Below are substitution energy and density of states near the Fermi level of 9 point defects in crystals that contain sulfur, calculated with rev-vdW-DF2 using CP2K.

| crystal | crystal structure | defect | substitution energy (eV) | DOS within 0.4 eV of the Fermi level (states/eV per atom) |
|---|---|---|---|---|
| TiPtSe2S2 | P-3m1 | Bi-doped, cell of 24 atoms | 2.02 | 0.36 |
| TaMoSe2S2 | P-6m2 | I-doped, cell of 24 atoms | 0.59 | 0.35 |
| TiSnSe2S2 | P2/m | Nb-doped, cell of 24 atoms | −2.29 | 0.33 |
| Pt2TeSeS2 | P3m1 | Cl-doped, cell of 24 atoms | 0.42 | 0.32 |
| TaSn2Se4S2 | P3m1 | N-doped, cell of 36 atoms | 0.60 | 0.30 |
| HfSnTe2S2 | Imma | Bi-doped, cell of 24 atoms | 0.74 | 0.28 |
| Pt5Se7S3 | P3m1 | Bi-doped, cell of 45 atoms | 0.68 | 0.26 |
| Pt3Se4S2 | P3m1 | Cl-doped, cell of 36 atoms | 0.42 | 0.26 |
| PtSeS | P-3m1 | In-doped, cell of 24 atoms | 0.08 | 0.24 |

The substitution energy and the density of states near the Fermi level of these crystals vary independently, as far as the table shows. Density of states near the Fermi level ranges from 0.24 states/eV per atom for In-doped PtSeS up to 0.36 states/eV per atom for Bi-doped TiPtSe2S2. Defect energies here are for neutral defects, with atoms exchanged with the pure elements.